Using VASP 6.6.1 with rVV10, we computed the density of states near the Fermi level and lattice parameter c of 9 crystals of the WC type. The results are listed in the table. The mean atomic mass followed from the formula and was therefore not one of the calculated results.

```json
[
  {"crystal": "VAl", "DOS within 0.2 eV of the Fermi level (states/eV per atom)": 0.713, "mean atomic mass (u)": 39.0, "c (Å)": 4.4122},
  {"crystal": "TiV", "DOS within 0.2 eV of the Fermi level (states/eV per atom)": 1.825, "mean atomic mass (u)": 49.4, "c (Å)": 4.6108},
  {"crystal": "BN", "DOS within 0.2 eV of the Fermi level (states/eV per atom)": 0.225, "mean atomic mass (u)": 12.4, "c (Å)": 2.2425},
  {"crystal": "FePd", "DOS within 0.2 eV of the Fermi level (states/eV per atom)": 0.997, "mean atomic mass (u)": 81.1, "c (Å)": 4.3570},
  {"crystal": "WP", "DOS within 0.2 eV of the Fermi level (states/eV per atom)": 0.418, "mean atomic mass (u)": 107.4, "c (Å)": 3.2314},
  {"crystal": "HfV", "DOS within 0.2 eV of the Fermi level (states/eV per atom)": 1.476, "mean atomic mass (u)": 114.7, "c (Å)": 4.5183},
  {"crystal": "FePt", "DOS within 0.2 eV of the Fermi level (states/eV per atom)": 0.896, "mean atomic mass (u)": 125.5, "c (Å)": 4.3942},
  {"crystal": "VMn", "DOS within 0.2 eV of the Fermi level (states/eV per atom)": 1.743, "mean atomic mass (u)": 52.9, "c (Å)": 4.3909},
  {"crystal": "FeNi", "DOS within 0.2 eV of the Fermi level (states/eV per atom)": 0.929, "mean atomic mass (u)": 57.3, "c (Å)": 4.1469}
]
```

- Crystals with a higher density of states near the Fermi level tended to have a larger lattice parameter c as well.
- An exception to this was FePd: its density of states near the Fermi level (0.997 states/eV per atom) was higher than that of VAl (0.713 states/eV per atom), but its lattice parameter c (4.3570 Å) was smaller than that of VAl (4.4122 Å).
- Averaged over the 4 crystals that contain vanadium, the lattice parameter c was 4.4831 Å. For the other crystals it was 3.6744 Å.
- The lattice parameter c ranged from 2.2425 Å for BN to 4.6108 Å for TiV.
- The lattice parameter c increased steadily along the series FeNi 4.1469 Å, FePd 4.3570 Å, FePt 4.3942 Å, in which one element moved down its group.